### Band gaps for a set of crystals that contain cadmium

PBEsol calculations in ABINIT give the band gaps of the 7 crystals that contain cadmium listed here. These calculations use structures previously relaxed with LDA. Mean atomic masses are taken from the formulas, not from the calculations.

```json
[
  {"crystal": "Cd2SeS (Pmn2_1)", "mean atomic mass (u)": 84.0, "band gap (eV)": 0.8},
  {"crystal": "Cd4Se3S (Pmm2)", "mean atomic mass (u)": 89.8, "band gap (eV)": 0.6},
  {"crystal": "Cd4Te3S (Pmm2)", "mean atomic mass (u)": 108.1, "band gap (eV)": 0.5},
  {"crystal": "Cd4Te2SeS (Pmm2)", "mean atomic mass (u)": 102.0, "band gap (eV)": 0.5},
  {"crystal": "Cd4TeSe2S (Pm)", "mean atomic mass (u)": 95.9, "band gap (eV)": 0.4},
  {"crystal": "CdCuO2 (P3m1)", "mean atomic mass (u)": 52.0, "band gap (eV)": 0.0},
  {"crystal": "CdHgSeS (R3m)", "mean atomic mass (u)": 106.0, "band gap (eV)": 0.0}
]
```

Sorting by band gap leaves the mean atomic mass without any clear pattern.